### Calculated elastic constant C11, transverse speed of sound and Fermi velocity of crystals of two elements

Calculations with rVV10, run in VASP 6.6.1, provide the elastic constant C11, transverse speed of sound and Fermi velocity of the 7 crystals of two elements listed below.

<table>
<tr><th>crystal</th><th>structure</th><th>C11 (GPa)</th><th>transverse speed of sound (km/s)</th><th>mean Fermi velocity (×10⁵ m/s)</th></tr>
<tr><td>TiC</td><td>rock salt</td><td>500.2</td><td>6.02</td><td>5.6</td></tr>
<tr><td>VC</td><td>rock salt</td><td>609.2</td><td>5.95</td><td>4.4</td></tr>
<tr><td>ZrC</td><td>rock salt</td><td>445.4</td><td>4.95</td><td>5.5</td></tr>
<tr><td>TaC</td><td>rock salt</td><td>684.6</td><td>3.83</td><td>9.3</td></tr>
<tr><td>ThN</td><td>rock salt</td><td>317.0</td><td>2.75</td><td>6.9</td></tr>
<tr><td>La3In</td><td>Cu3Au type</td><td>57.2</td><td>1.67</td><td>2.7</td></tr>
<tr><td>InAg3</td><td>Cu3Au type</td><td>89.8</td><td>1.44</td><td>11.7</td></tr>
</table>

The extremes of the transverse speed of sound in this set are TiC, at 6.02 km/s, and InAg3, at 1.44 km/s, the former being the highest and the latter the lowest. A higher transverse speed of sound is usually accompanied by a higher elastic constant C11 in this table. Not every pair follows the trend. TiC, whose transverse speed of sound is higher than that of TaC (6.02 km/s versus 3.83 km/s), has an elastic constant C11 of 500.2 GPa, which is lower than the 684.6 GPa found for TaC. The 4 crystals that contain carbon have a mean transverse speed of sound of 5.19 km/s, compared with 1.95 km/s for the others.